Calculated values of minimum direct gap, density and volume per atom follow for 11 crystals of four elements. Method: PBE. Program: Quantum ESPRESSO 7.5.

| crystal | structure | minimum direct gap (eV) | density (g/cm³) | volume per atom (Å³) |
|---|---|---|---|---|
| RbLaHf2O6 | P4/mmm | 3.642 | 7.923 | 14.2 |
| Pb5Te3SeS | I4mm | 0.534 | 7.733 | 32.8 |
| TaGaSn2O6 | P4/mmm | 1.623 | 7.609 | 12.7 |
| ScGaIn2N4 | Cmmm | 0.516 | 6.954 | 11.9 |
| LiPbIO | C2/m | 2.496 | 5.639 | 26.3 |
| Zn5Te2SeS2 | I-4m2 | 0.906 | 4.933 | 24.4 |
| SrGaGeH | P3m1 | 0.394 | 4.889 | 19.6 |
| Ca2ScVO6 | I4/m | 1.592 | 3.859 | 11.7 |
| YScSi2O7 | C2/m | 4.576 | 3.668 | 12.4 |
| CsYSO | Pmm2 | 1.492 | 3.665 | 30.6 |
| Ca2CdGeO5 | Pmm2 | 1.825 | 3.128 | 20.4 |

The volume per atom ranges from 11.7 Å³ for Ca2ScVO6 to 32.8 Å³ for Pb5Te3SeS. In this table the minimum direct gap and the volume per atom show no clear relation. The 3 crystals that contain sulfur have a mean volume per atom of 29.3 Å³. The others average 16.1 Å³. Expect slightly large volumes from PBE, and so slightly low densities.